Here we look at 16 films that contain cadmium. Their minimum direct gap and mean nearest-neighbour distance were calculated in the unnamed code with PBE, and the table below shows the results.

| crystal | crystal structure | film | minimum direct gap (eV) | mean nearest-neighbour distance (Å) |
|---|---|---|---|---|
| Zn3CdO4(11-20) | P3m1 | 6.7 Å | 1.113 | 1.9524 |
| MgZnCdO3(11-20) | P3m1 | 7.8 Å | 1.104 | 1.9540 |
| MgCd2O3(11-20) | P3m1 | 8.7 Å | 0.995 | 2.0533 |
| MgCd3O4(010) | Cm | 8.9 Å | 0.985 | 2.0660 |
| Be3CdTe2S2(11-20) | R3m | 7.8 Å | 1.921 | 2.2402 |
| BeCdSn2P4(100) | I-4 | 8.5 Å | 0.820 | 2.3473 |
| CdS(11-20) | wurtzite | 4.2 Å | 2.332 | 2.4770 |
| CdHgS2(11-20) | R3m | 8.4 Å | 1.136 | 2.5054 |
| Cd4SeS3(11-20) | P3m1 | 6.4 Å | 1.900 | 2.5211 |
| ZnCdTeSe(11-20) | R3m | 6.6 Å | 1.519 | 2.5364 |
| Cd3Hg2Se2S3(11-20) | R3m | 8.6 Å | 1.105 | 2.5365 |
| Mg2Cd2TeSe3(11-20) | P3m1 | 8.8 Å | 1.891 | 2.6056 |
| BaCdPF(100) | P4/nmm | 10.9 Å | 1.108 | 2.6062 |
| CdSe(110) | – | 9 Å, Se at the surface | 1.349 | 2.6251 |
| CdTe(10-10) | wurtzite | 12.1 Å | 1.202 | 2.8133 |
| CdSb(001) | Pbca | 8.7 Å | 0.746 | 2.8329 |

The mean nearest-neighbour distance ranges from 1.9524 Å for Zn3CdO4(11-20) up to 2.8329 Å for CdSb(001). A plot of the mean nearest-neighbour distance against the minimum direct gap would show the points scattered without a clear trend. Zn3CdO4(11-20) and Cd3Hg2Se2S3(11-20) have nearly equal minimum direct gaps, 1.113 eV and 1.105 eV, yet quite different mean nearest-neighbour distances, 1.9524 Å and 2.5365 Å.